## Crystals of three elements: minimum direct gaps

Calculated quantities: minimum direct gaps. Set: 14 crystals of three elements. Method: r2SCAN. Program: GPAW. Mean atomic masses are obtained from the formulas, not from the calculations.

| crystal | structure | mean atomic mass (u) | minimum direct gap (eV) |
|---|---|---|---|
| CsCuBr3 | C222_1 | 87.23 | 0.468 |
| BaCu2S2 | I4/mmm | 65.71 | 0.714 |
| Ga2BP3 | P3m1 | 40.53 | 1.095 |
| Al3InAs4 | Pm | 61.93 | 1.718 |
| Na2HgO2 | I4/mmm | 55.71 | 2.157 |
| NaGaSe2 | I4/mcm | 62.66 | 2.185 |
| Hf3GeO8 | Pmmm | 61.34 | 2.192 |
| Cs4TiSe4 | P-43m | 99.49 | 2.512 |
| ZnGeO3 | Pnma | 37.20 | 2.661 |
| TiGeO4 | P-4m2 | 30.75 | 2.721 |
| CaMg2N2 | P-3m1 | 23.34 | 2.767 |
| Ca5ZnO6 | P-6m2 | 30.15 | 3.007 |
| NaSbF4 | R-3m | 36.79 | 4.063 |
| Al5BN6 | R3 | 19.15 | 5.176 |

The largest minimum direct gap in the table belongs to Al5BN6 (5.176 eV), the smallest to CsCuBr3 (0.468 eV). Crystals with a larger minimum direct gap mostly have a lower mean atomic mass. The tendency does not hold for Cs4TiSe4 compared with Ga2BP3. Although the minimum direct gap of Cs4TiSe4 is larger (2.512 eV against 1.095 eV), its mean atomic mass, 99.49 u, is higher than the 40.53 u of Ga2BP3.